## Mean nearest-neighbour distance and density of crystals of three elements

The table lists mean nearest-neighbour distance and density for 10 crystals of three elements, calculated with SevenNet-0 in SevenNet 0.13.0. The mean atomic mass follows from the chemical formula and is therefore not an output of the calculations.

| crystal | structure | mean nearest-neighbour distance (Å) | density (g/cm³) | mean atomic mass (u) |
|---|---|---|---|---|
| Ba2SO | P4/mmm | 3.0344 | 4.752 | 81 |
| ZnSnBi2 | R3m | 2.8355 | 6.945 | 151 |
| BaRu2As2 | I4/mmm | 2.6535 | 7.444 | 98 |
| CrCdSe2 | R3m | 2.5651 | 4.930 | 81 |
| TaRuSi | Ima2 | 2.5328 | 11.601 | 103 |
| Ti4NbN5 | Immm | 2.1232 | 5.931 | 35 |
| YCrO3 | R3c | 2.0479 | 5.413 | 38 |
| MgZn2O3 | C222 | 1.9956 | 4.536 | 34 |
| AlB2N3 | I-4m2 | 1.6549 | 3.404 | 15 |
| VP2O7 | P2_1 | 1.5734 | 2.813 | 22 |

The data show a tendency for a higher density to go with a higher mean atomic mass. Ti4NbN5 and Ba2SO deviate from this tendency. Ti4NbN5 has the higher density of the two (5.931 g/cm³ against 4.752 g/cm³), yet its mean atomic mass is lower than that of Ba2SO (35 u against 81 u).

The lower density of Ba2SO, relative to Ti4NbN5, is explained by volume alone. Its atoms occupy 28.192 Å³ each against 9.923 Å³, which more than compensates for their higher mass. For the subset of 4 crystals that contain oxygen, the average density is 4.378 g/cm³. The complementary subset averages 6.709 g/cm³. Density ranges from 2.813 g/cm³ for VP2O7 to 11.601 g/cm³ for TaRuSi.